**Maximum shift of a host atom and outward shift of the neighbours for a set of point defects in crystals that contain tungsten**

The table lists the maximum shift of a host atom and outward shift of the neighbours of 6 point defects in crystals that contain tungsten, calculated with SevenNet-l3i5+D3(BJ) in SevenNet 0.13.0.

| crystal | crystal structure | defect | max. shift of a host atom (Å) | mean outward shift of neighbours (Å) |
|---|---|---|---|---|
| W3MoTe4S4 | P3m1 | W vacancy (site 2 of 3), cell of 35 atoms | 0.26 | −0.10 |
| WMoSe3S | P3m1 | W vacancy, cell of 23 atoms | 0.08 | −0.08 |
| WSi2 | P6_222 | Si vacancy, cell of 26 atoms | 0.17 | −0.04 |
| W3MoSe5S3 | P3m1 | S vacancy (site 3 of 3), cell of 35 atoms | 0.15 | 0.04 |
| WS2 | P6_3/mmc | S vacancy, cell of 23 atoms | 0.04 | 0.04 |
| W2Mo2Se7S | P3m1 | S-on-W antisite (site 2 of 2), cell of 36 atoms | 0.28 | 0.13 |

With 0.13 Å, the outward shift of the neighbours of the S-on-W antisite in W2Mo2Se7S is the largest in the table. The outward shift of the neighbours of the W vacancy in W3MoTe4S4, −0.10 Å, is the smallest. Comparing the maximum shift of a host atom with the outward shift of the neighbours, no clear pattern appears in these data.